### Density, formation energy and Fermi velocity of crystals that contain boron

The density, formation energy and Fermi velocity given here for 9 crystals that contain boron are calculated values (rev-vdW-DF2, CP2K 2026.2). Mean atomic masses were computed from the formula of each crystal and are not results of the calculations.

| crystal | density (g/cm³) | formation energy (eV/atom) | mean atomic mass (u) | mean Fermi velocity (×10⁵ m/s) |
|---|---|---|---|---|
| ScB2 (P6/mmm) | 3.71 | -0.899 | 22.19 | 5.935 |
| YB2 (P6/mmm) | 5.07 | -0.641 | 36.84 | 6.026 |
| AlBCS (P3m1) | 2.82 | 0.066 | 20.47 | 6.482 |
| LuB2 (P6/mmm) | 9.89 | -0.758 | 65.53 | 6.820 |
| HfTaB2 (P4/mmm) | 12.31 | -0.677 | 95.27 | 7.706 |
| NbB2 (P6/mmm) | 6.86 | -0.754 | 38.18 | 8.169 |
| MgB2 (P6/mmm) | 2.62 | -0.067 | 15.31 | 8.633 |
| AlBSeC (P3m1) | 4.25 | 0.261 | 32.19 | 9.511 |
| AlBTeC (P3m1) | 4.75 | 0.478 | 44.35 | 9.737 |

The highest density in the table is found for HfTaB2, with 12.31 g/cm³. The lowest density is that of MgB2, with 2.62 g/cm³. Crystals with a higher mean atomic mass tend to have a higher density, although not without exception. AlBTeC and YB2 do not follow this trend. AlBTeC has the higher mean atomic mass (44.35 u against 36.84 u), but its density is lower (4.75 g/cm³ against 5.07 g/cm³). AlBTeC is the less dense of the two although its atoms are heavier, because its volume per atom is larger (15.509 Å³ against 12.056 Å³ for YB2).